**Computed ionisation energy and minimum direct gap of films with (100) faces**

Here are the calculated ionisation energy and minimum direct gap for 9 films with (100) faces, obtained with PBEsol in GPAW.

```
crystal	crystal structure	film	ionisation energy (eV)	minimum direct gap (eV)
Si3Ge(100)	C2/m	12.7 Å, H-capped	4.637	0.884
Y2TeO2(100)	I4/mmm	7.8 Å	2.930	0.886
In2O3(100)	Pbcn	12.0 Å	5.922	0.975
In3SbP2(100)	Imm2	8.6 Å	4.994	1.136
NbNO(100)	I4_1md	5.9 Å	6.267	1.242
CdPbSe2(100)	Pmn2_1	8.1 Å	5.212	1.312
GeO2(100)	Pbcn	8.6 Å	8.408	1.914
SrHf2PbO6(100)	I-42m	8.6 Å	5.707	2.888
Mg3Se2S(100)	I-4m2	4.1 Å	6.161	3.152
```

The ionisation energy is highest for GeO2(100) (8.408 eV) and lowest for Y2TeO2(100) (2.930 eV). On the whole, the minimum direct gap is larger where the ionisation energy is higher. Not every pair follows the tendency. NbNO(100) has a higher ionisation energy than SrHf2PbO6(100) (6.267 eV against 5.707 eV), yet its minimum direct gap of 1.242 eV is smaller than the 2.888 eV of SrHf2PbO6(100). Likewise, the ionisation energy of In2O3(100) is higher than that of CdPbSe2(100) (5.922 eV and 5.212 eV), yet its minimum direct gap is smaller, with 0.975 eV for In2O3(100) and 1.312 eV for CdPbSe2(100).